Computed ionisation energy and minimum direct gap: films with (001) faces

The ionisation energy and minimum direct gap shown here for 7 films with (001) faces are calculated values. VASP 6.6.1 was used, with PBE as the method. The crystal structures had been relaxed with r2SCAN before these calculations.

\begin{tabular}{lrrrr}
\hline
crystal & crystal structure & film & ionisation energy (eV) & minimum direct gap (eV) \\
\hline
YSc4N5(001) & I4/m & 9.1 Å & 3.4 & 0.2 \\
InI(001) & Cmcm & 7.0 Å & 5.3 & 2.0 \\
Si(001) & diamond & 6.8 Å, H-capped & 5.3 & 1.7 \\
ZrHfO4(001) & P-42\_1m & 6.4 Å & 6.3 & 4.0 \\
Sc2TaNbO8(001) & Immm & 10.3 Å & 7.0 & 2.0 \\
HfO2(001) & Pbca & 15.2 Å & 7.2 & 3.8 \\
LuVO4(001) & I4\_1/a & 11.0 Å & 7.4 & 2.5 \\
\hline
\end{tabular}

Of all crystals in the table, YSc4N5(001) has the lowest ionisation energy (3.4 eV) and LuVO4(001) the highest (7.4 eV). Crystals with a larger minimum direct gap tend to have a higher ionisation energy as well. This does not hold for every pair. ZrHfO4(001) has a larger minimum direct gap than LuVO4(001) (4.0 eV against 2.5 eV), but a lower ionisation energy (6.3 eV against 7.4 eV). Averaged over the 4 crystals that contain oxygen, the ionisation energy is 7.0 eV. For the remaining crystals, the average is 4.7 eV.